### Calculated heat capacity at 300 K, formation energy and refractive index of crystals with the rock-salt structure that contain bromine

For 6 crystals with the rock-salt structure that contain bromine, the heat capacity at 300 K, formation energy and refractive index given here were calculated with PBEsol, using VASP 6.6.1.

| crystal | isobaric heat capacity at 300 K (J/(K·mol of atoms)) | formation energy (eV/atom) | long-wavelength refractive index |
|---|---|---|---|
| AgBr | 26 | -0.38 | 2.55 |
| LiBr | 25 | -1.68 | 1.89 |
| RbBr | 26 | -1.86 | 1.61 |
| KBr | 26 | -1.85 | 1.62 |
| NaBr | 26 | -1.67 | 1.72 |
| CsBr | 26 | -1.90 | 1.63 |

With -0.38 eV/atom, AgBr shows the highest formation energy of the set, while CsBr, with -1.90 eV/atom, shows the lowest. In general, a higher refractive index goes together with a higher formation energy in this set, although the relation is not strict. One departure from this pattern concerns LiBr and NaBr. The refractive index of LiBr is higher (1.89 against 1.72), while its formation energy is lower (-1.68 eV/atom against -1.67 eV/atom).